This table collects the effective hole mass and minimum direct gap of 16 crystals of space group R3 that contain oxygen. Each value was calculated in GPAW 26.7.0 with PBEsol. Structural relaxation preceded these calculations and was performed with PBE.

\begin{tabular}{lrr}
\hline
crystal & hole mass (mₑ) & minimum direct gap (eV) \\
\hline
TaNbAg2O6 & 1.78 & 2.0 \\
MgCdGe2O6 & 2.32 & 2.2 \\
Nb2PbO6 & 2.16 & 2.5 \\
Ti2AgSbO6 & 1.52 & 2.5 \\
Al2GaInO6 & 1.81 & 2.9 \\
Li2TiWO6 & 1.88 & 2.9 \\
Ta2PbO6 & 2.38 & 3.0 \\
ScAl2BiO6 & 1.60 & 3.0 \\
ScGa3O6 & 2.16 & 3.1 \\
NaLiTaNbO6 & 2.86 & 3.2 \\
NaLiNb2O6 & 2.88 & 3.2 \\
NaLiTa2O6 & 2.63 & 3.3 \\
ScBBi2O6 & 1.37 & 3.4 \\
Mg2TiSiO6 & 1.63 & 3.4 \\
MgHf2CdO6 & 1.49 & 3.5 \\
Sc2AlGaO6 & 1.81 & 4.4 \\
\hline
\end{tabular}

The values in the table reveal no clear connection between minimum direct gap and effective hole mass. The largest minimum direct gap in the table belongs to Sc2AlGaO6 (4.4 eV), the smallest to TaNbAg2O6 (2.0 eV). Of the crystals in the table, 4 contain scandium. Their mean minimum direct gap is 3.5 eV, against 2.9 eV for the others.